# Worked example: band gaps of crystals that contain tin

Here we look at 15 crystals that contain tin. Their band gaps were calculated with mBJ, using VASP, and are collected in the table. The crystal structures used here had been relaxed beforehand with PBEsol. No calculation is needed for the mean atomic mass, which is determined by the formula alone.

| crystal | structure | mean atomic mass (u) | band gap (eV) |
|---|---|---|---|
| Si3SnO8 | C2 | 27.58 | 5.749 |
| Si2GeSnO8 | C2/m | 31.29 | 4.161 |
| Si2GeSnO8 | P-1 | 31.29 | 4.177 |
| Mg3ZnSn2O8 | R-3m | 35.98 | 2.828 |
| CdSnH2O4 | Pm | 37.14 | 2.929 |
| Mg2Zn4CdSnO8 | P1 | 41.83 | 1.759 |
| TiSnO3 | cubic perovskite | 42.91 | 1.438 |
| KYSn2O6 | I-42m | 46.14 | 3.472 |
| ZnSnO3 | R-3 | 46.42 | 3.343 |
| Zn2CdSnO4 | Imm2 | 53.23 | 1.877 |
| HfSn3O8 | P2 | 55.22 | 3.812 |
| Sn3N4 | Fd-3m | 58.88 | 1.430 |
| Sr2SnPbO6 | Fm-3m | 59.71 | 1.479 |
| BaSnO3 | cubic perovskite | 60.81 | 2.604 |
| Sn3PbS4 | Pm-3m | 86.45 | 0.000 |

- If we order the crystals by band gap, the mean atomic mass mostly falls along the list.
- A case that runs against it is HfSn3O8, whose band gap of 3.812 eV exceeds the 1.759 eV of Mg2Zn4CdSnO8, while its mean atomic mass of 55.22 u is higher than the value for Mg2Zn4CdSnO8, 41.83 u.
- Another exception is found when we compare BaSnO3 with TiSnO3. The band gap of BaSnO3 is larger, 2.604 eV against 1.438 eV, but its mean atomic mass is higher: 60.81 u for BaSnO3 and 42.91 u for TiSnO3.
- Of the crystals in the table, 3 contain silicon. Their mean band gap is 4.696 eV, compared with 2.248 eV for all the others.
- The largest band gap in the table is that of Si3SnO8, at 5.749 eV. At the other end stands Sn3PbS4, with 0.000 eV.